Crystals that contain tin compared by band gap, volume per atom and effective electron mass

This table holds band gap, volume per atom and effective electron mass for 13 crystals that contain tin. The values come from AM05 calculations run in SIESTA.

```
crystal,structure,band gap (eV),volume per atom (Å³),electron mass (mₑ)
CdSnPb2Se4,R3m,0.3,27.0,0.123
Cd2GeSnO6,R3,0.6,11.7,0.139
GeSnO4,P-42_1m,0.3,11.1,0.147
Cd2SiSnO6,R3,0.7,11.6,0.194
Zn2GeSnO6,R3,1.2,10.6,0.194
SnSiO4,Cmmm,1.6,10.1,0.263
HfSiGe3SnN8,Pm,1.4,13.4,0.292
Si2GeSnO8,Cmm2,1.9,9.4,0.295
Mg2SiSnO6,Cm,2.0,11.9,0.399
Si2SnO6,C2,3.2,13.9,0.713
CsSnBr2Cl,Pmmm,1.9,36.9,0.941
Ba2Hf4SnPbO12,Pmm2,3.2,14.2,1.091
Ti4GeSnO12,C222,3.3,19.7,2.721
```

Of the crystals in the table, 3 contain cadmium. Their mean band gap is 0.5 eV, and that of the others is 2.0 eV. The effective electron mass and the band gap tend to rise together: a larger effective electron mass usually comes with a larger band gap. CsSnBr2Cl and Mg2SiSnO6 go against this. The effective electron mass is 0.941 mₑ for CsSnBr2Cl and 0.399 mₑ for Mg2SiSnO6, while the band gap is 1.9 eV for CsSnBr2Cl and 2.0 eV for Mg2SiSnO6, so CsSnBr2Cl has the smaller band gap despite its larger effective electron mass.